### Exercise: band gaps of crystals that contain tungsten

The band gaps of 9 crystals that contain tungsten are given below. These values come from calculations with LDA in Quantum ESPRESSO. Before these calculations, all structures had been relaxed with rVV10. Note on the mass column: it comes from the formula alone, not from the calculations.

| crystal | band gap (eV) | mean atomic mass (u) |
|---|---|---|
| WTe2 (Pmn2_1) | 0.000 | 146.35 |
| ReWSeS3 (P3m1) | 0.000 | 90.87 |
| WTe2 (Pa-3) | 0.000 | 146.35 |
| WMoTe4 (P-6m2) | 0.693 | 131.70 |
| WMo3S8 (P-6m2) | 0.816 | 60.68 |
| WMoS4 (P-6m2) | 0.850 | 68.01 |
| WO2 (R3m) | 0.884 | 71.95 |
| WSe2 (R3m) | 0.951 | 113.93 |
| ZnWO4 (C2/c) | 3.025 | 52.20 |

There is a general trend between the band gap and the mean atomic mass. It is not strict, but a larger band gap mostly means a lower mean atomic mass. An exception to the trend: WSe2 has a larger band gap than WMo3S8 (0.951 eV against 0.816 eV), but a higher mean atomic mass (113.93 u against 60.68 u). Of the crystals in the table, 3 contain tellurium. Their average band gap is 0.231 eV. For the remaining crystals the average is 1.088 eV.